So what's in the table: 9 films with (110) faces, with minimum direct gap and electron affinity for each, worked out using HSE06@PBE in GPAW. The atomic positions and cells were relaxed with PBEsol first.

| crystal | crystal structure | film | minimum direct gap (eV) | electron affinity (eV) |
|---|---|---|---|---|
| AlGaInAs3(110) | C222_1 | 11.0 Å | 0.752 | 4.068 |
| ZrGeTe4(110) | Cmc2_1 | 7.7 Å | 1.226 | 3.901 |
| Cd2TeSe(110) | – | 9 Å, Se at the surface | 1.844 | 4.054 |
| BC2N(110) | P222_1 | 5.1 Å | 2.729 | 3.834 |
| SrSe(110) | rock salt | 15.4 Å | 2.753 | 1.959 |
| MgO(110) | – | 12 Å, Mg at the surface | 3.714 | 2.265 |
| Cs3I2Br(110) | P4/mmm | 12.5 Å | 4.590 | 1.147 |
| GaPO4(110) | C222_1 | 9.9 Å | 5.832 | 3.646 |
| MgF2(110) | rutile | 9.8 Å | 8.144 | 2.485 |

Crystals with a larger electron affinity mostly have a smaller minimum direct gap. One exception is GaPO4(110) against SrSe(110): GaPO4(110) has the larger electron affinity (3.646 eV versus 1.959 eV), but its minimum direct gap is larger, 5.832 eV versus 2.753 eV.